### The band gap, static permittivity and volume per atom of crystals of two elements

The table lists the band gap, static permittivity and volume per atom of 6 crystals of two elements. The values were calculated with RPBE in VASP.

| crystal | band gap (eV) | static relative permittivity | volume per atom (Å³) |
|---|---|---|---|
| SiC3 (P-4m2) | 1.38 | 8.80 | 8.20 |
| SiC (zinc blende) | 1.39 | 10.38 | 10.63 |
| GaN (wurtzite) | 1.62 | 11.29 | 12.03 |
| CdF2 (fluorite) | 2.89 | 10.68 | 14.50 |
| PbF2 (fluorite) | 4.52 | 49.63 | 18.33 |
| AlP (zinc blende) | 1.75 | 10.32 | 21.23 |

The table shows a tendency. The higher the static permittivity, the larger the band gap, in most cases. SiC and AlP are an exception. SiC has the higher static permittivity (10.38 against 10.32). Yet its band gap is smaller, at 1.39 eV against 1.75 eV. The lowest static permittivity is found for SiC3, with 8.80. The highest is found for PbF2, with 49.63.